Formation energy and band gap for a set of crystals that contain phosphorus

Below are formation energy and band gap for 9 crystals that contain phosphorus. These are calculated values, obtained with LDA in CP2K 2026.2. Calculated with LDA, band gaps tend to come out smaller than measured.

```
crystal	formation energy (eV/atom)	band gap (eV)
AlGa2BP4 (R3m)	-0.3037	0.91
Al2AsP (P2_1/m)	-0.2758	0.34
In4P3N (Amm2)	-0.1001	0.00
Al2Ga3P2N3 (R3m)	-0.5549	0.00
AlGa4In3P8 (Pm)	-0.3395	0.76
CdP2 (I4_122)	-0.0859	0.61
GaIn4BP6 (Cm)	-0.1157	0.42
AlGa3SbPN2 (Pm)	-0.3551	0.00
GaIn4P5 (Imm2)	-0.2502	0.63
```

Of all crystals listed, CdP2 has the highest formation energy (−0.0859 eV/atom) and Al2Ga3P2N3 the lowest (−0.5549 eV/atom). Knowing the band gap of a crystal here says little about its formation energy. The mean formation energy is −0.3658 eV/atom for crystals that contain aluminium, of which there are 5. For the rest it is −0.1380 eV/atom.